**Table of density of states near the Fermi level and work function for films with (010) faces that contain germanium**

For 8 films with (010) faces that contain germanium, I ran PBEsol calculations in VASP 6.6.1 and collected the density of states near the Fermi level and work function in the table below.

```
crystal           crystal structure                     film  DOS within 0.2 eV of the Fermi level (states/eV per atom)  work function (eV)
Ba6SiGe3As2(010)                  –   8 Å, As at the surface                                                        0.9               3.169
TiPt2Ge3(010)                     –  12 Å, Ti at the surface                                                        0.7               3.383
ScVSi2Ge2(010)                 Amm2                    3.6 Å                                                        0.9               4.179
ZrGe2(010)                     Cmcm                   14.9 Å                                                        0.3               4.256
W3Si4Ge2(010)                  Fmm2                   13.8 Å                                                        0.5               4.407
PdPtGe2(010)                 Pmn2_1                   17.2 Å                                                        0.4               4.729
PtGe(010)                         –   7 Å, Pt at the surface                                                        0.4               4.792
GeC3N4(010)                       –  11 Å, Ge at the surface                                                        0.2               4.870
```

- Of all entries, GeC3N4(010) has the largest work function (4.870 eV), while the work function of Ba6SiGe3As2(010) is smallest (3.169 eV).
- There is a tendency for the density of states near the Fermi level to be lower where the work function is larger.
- Compare PdPtGe2(010) with ZrGe2(010): at 4.729 eV against 4.256 eV, the work function of PdPtGe2(010) is larger, while its density of states near the Fermi level of 0.4 states/eV per atom is higher than the 0.3 states/eV per atom of ZrGe2(010).